## Computed change in volume per atom, distance to the site's neighbours and maximum gap near the Fermi level for point defects in crystals that contain oxygen

This table lists 10 point defects in crystals that contain oxygen. For each one it gives the change in volume per atom, distance to the site's neighbours and maximum gap near the Fermi level. All values were calculated with PBEsol in GPAW.

| crystal | crystal structure | defect | change in volume (%) | mean distance to neighbours (Å) | max. gap near the Fermi level (eV) |
|---|---|---|---|---|---|
| K2NbBiO6 | Fm-3m | Zr-doped, cell of 40 atoms | 0.0 | 2.096 | 0.48 |
| AlAgO2 | P6_3/mmc | Pb-doped, cell of 32 atoms | 6.3 | 2.159 | 0.53 |
| MgFe2SnO6 | R3 | Bi-doped, cell of 40 atoms | 3.4 | 2.296 | 0.59 |
| WO3 | P4/nmm | 12.5% Ti | 0.1 | 1.905 | 1.00 |
| ZnO | rock salt | 6.25% H | 1.2 | 2.171 | 1.59 |
| Al4CdO7 | C2/c | 12.5% Hg | 3.8 | 2.198 | 2.20 |
| Si3GeO8 | C2/m | F-doped, cell of 36 atoms | 2.3 | 1.963 | 2.78 |
| ZrHf2TiO8 | Pm | In-doped, cell of 24 atoms | 1.2 | 2.211 | 2.92 |
| La2O3 | P-3m1 | Ce-doped, cell of 30 atoms | -0.5 | 2.470 | 3.50 |
| Sc3PO7 | R3m | 14.3% F | 4.8 | 1.719 | 3.89 |

For the distance to the site's neighbours, the two ends are Ce-doped La2O3 at 2.470 Å and Sc3PO7 with 14.3% F at 1.719 Å. The change in volume per atom doesn't tell you much about the distance to the site's neighbours here. They aren't related in any clear way.